**The density of states near the Fermi level and lattice parameter a of crystals with the fcc structure from calculation**

Listed below are the density of states near the Fermi level and lattice parameter a of 11 crystals with the fcc structure. All values were calculated with WC in GPAW.

| crystal | DOS within 0.2 eV of the Fermi level (states/eV per atom) | a (Å) |
|---|---|---|
| Ca | 1.30 | 5.46 |
| Sc | 1.85 | 4.55 |
| Zr | 1.44 | 4.47 |
| Li | 0.50 | 4.35 |
| Ta | 1.22 | 4.19 |
| Nb | 1.48 | 4.17 |
| Ag | 0.26 | 4.06 |
| Ti | 1.65 | 4.05 |
| W | 1.26 | 4.01 |
| Rh | 1.32 | 3.80 |
| Ni | 1.64 | 3.47 |

For these crystals, density of states near the Fermi level and lattice parameter a are not clearly related. Ca and Rh have nearly the same density of states near the Fermi level (1.30 states/eV per atom and 1.32 states/eV per atom) but clearly different values of lattice parameter a (5.46 Å and 3.80 Å).